Crystals of space group R-3m that contain sulfur compared by effective hole mass, volume per atom, band gap and formation energy

For 6 crystals of space group R-3m that contain sulfur, the table gives the effective hole mass, volume per atom, band gap and formation energy as calculated with PBEsol in VASP.

| crystal | hole mass (mₑ) | volume per atom (Å³) | band gap (eV) | formation energy (eV/atom) |
|---|---|---|---|---|
| HgPb3S4 | 0.5 | 24.252 | 0.48 | -0.417 |
| CrAgS2 | 2.2 | 18.539 | 0.61 | -0.484 |
| ScCuS2 | 0.4 | 21.134 | 1.01 | -1.205 |
| CaSnS2 | 0.3 | 23.504 | 1.11 | -1.284 |
| YCuS2 | 0.6 | 24.728 | 1.67 | -1.300 |
| NaYbS2 | 0.5 | 21.262 | 2.18 | -1.894 |

If we sort the crystals by band gap, we get exactly the reverse of their order by formation energy. NaYbS2 has the largest band gap in the table, 2.18 eV, and HgPb3S4 has the smallest band gap, 0.48 eV.